**Worked example: electron mean free path at 300 K, basal-plane phonon-limited resistivity at 300 K, mean nearest-neighbour distance and c-axis Drude plasma energy of crystals that contain tungsten**

The table below lists the electron mean free path at 300 K, basal-plane phonon-limited resistivity at 300 K, mean nearest-neighbour distance and c-axis Drude plasma energy of 12 crystals that contain tungsten, all calculated with PBEsol in the unnamed plane-wave code.

```
crystal    structure  electron mean free path at 300 K (nm)  basal-plane phonon-limited resistivity at 300 K (μΩ cm)  mean nearest-neighbour distance (Å)  c-axis Drude plasma energy (eV)
V3W           P4/mmm                                   3.48                                                       15                                 2.61                              7.8
HfTiWC3         P3m1                                   3.49                                                       75                                 2.19                              4.2
WMoN             R3m                                   3.61                                                       28                                 2.14                              4.0
Ru2WMo        P4/mmm                                   4.13                                                       12                                 2.72                              7.8
TaWC             R3m                                   5.33                                                       18                                 2.13                              5.3
CuW           P4/mmm                                   5.70                                                       10                                 2.62                              5.4
HfVWC2           R3m                                   8.14                                                       21                                 2.12                              4.2
MgPt2W        P4/mmm                                   9.42                                                       12                                 2.76                              5.1
W2Mo3         I4/mmm                                  13.84                                                        6                                 2.72                              8.0
TaWMo           P3m1                                  20.39                                                        4                                 2.74                              7.6
Ta2W3           R-3m                                  23.69                                                        5                                 2.74                              5.8
WMoSi2Ge2       P4mm                                  26.54                                                       22                                 2.62                              2.9
```

Of all the crystals listed, MgPt2W has the largest mean nearest-neighbour distance (2.76 Å) and HfVWC2 the smallest (2.12 Å). The basal-plane phonon-limited resistivity at 300 K and the mean nearest-neighbour distance broadly move in opposite directions: the crystals with a higher basal-plane phonon-limited resistivity at 300 K are, for the most part, those with a smaller mean nearest-neighbour distance. Compare HfTiWC3 with HfVWC2: HfTiWC3 has the higher basal-plane phonon-limited resistivity at 300 K, 75 μΩ cm as against 21 μΩ cm, and yet its mean nearest-neighbour distance (2.19 Å) is larger than that of HfVWC2 (2.12 Å). A further case runs against the trend. For MgPt2W the basal-plane phonon-limited resistivity at 300 K is 12 μΩ cm and for W2Mo3 it is 6 μΩ cm, so MgPt2W has the higher basal-plane phonon-limited resistivity at 300 K. Even so, the mean nearest-neighbour distance of MgPt2W, 2.76 Å, is larger than the 2.72 Å of W2Mo3.